# Formation energy, lattice parameter a and lattice parameter b computed for crystals of space group Pmmm that contain rhodium

The table lists the formation energy, lattice parameter a and lattice parameter b of 10 crystals of space group Pmmm that contain rhodium. All values were calculated with PET-OMat-S in UPET.

```
crystal   formation energy (eV/atom)  a (Å)  b (Å)
AlFePtRh                      -0.564  3.349   4.09
FeNiPdRh                      -0.034  3.615   3.78
RhIr                          -0.015  2.724   3.85
NbCoRhRu                      -0.242  3.792   3.82
AlCuRh                        -0.309  2.861   4.02
MnAlNiRh                      -0.520  3.070   4.08
Al3RhRu2                      -0.807  3.006   4.24
NiRhRu2                        0.122  2.664   3.77
AlAgPtRh                      -0.403  3.534   4.13
Nb2GaRh                       -0.364  2.882   4.07
```

At 0.122 eV/atom, the formation energy of NiRhRu2 is the highest in the set. At -0.807 eV/atom, that of Al3RhRu2 is the lowest. Crystals with a higher formation energy tend to have a smaller lattice parameter b. One exception concerns RhIr and FeNiPdRh. Of the two, RhIr has the higher formation energy, at -0.015 eV/atom compared with -0.034 eV/atom. Its lattice parameter b of 3.85 Å is nevertheless larger than the 3.78 Å found for FeNiPdRh. A mean formation energy of -0.521 eV/atom is found for the 5 crystals that contain aluminium. The other crystals give a mean of -0.107 eV/atom.